The table below lists the static permittivity, refractive index and Debye temperature of 9 crystals that contain lutetium, all calculated with PBEsol in VASP.

| crystal | structure | static relative permittivity | long-wavelength refractive index | elastic Debye temperature (K) |
|---|---|---|---|---|
| KLuF4 | R-3m | 9 | 1.5 | 330 |
| Lu2Si2O7 | C2/m | 9 | 1.8 | 465 |
| LuScP2O8 | I-4m2 | 11 | 1.9 | 577 |
| LuScO3 | R3m | 17 | 2.1 | 432 |
| LuTaO4 | I-4m2 | 60 | 2.1 | 325 |
| LuYTa2O8 | P2 | 17 | 2.2 | 421 |
| Lu2InSbO6 | R3 | 45 | 2.3 | 345 |
| NaLuS2 | R-3m | 13 | 2.3 | 309 |
| LuScInN3 | Imm2 | 46 | 3.1 | 536 |

There is no obvious link between Debye temperature and static permittivity among these crystals.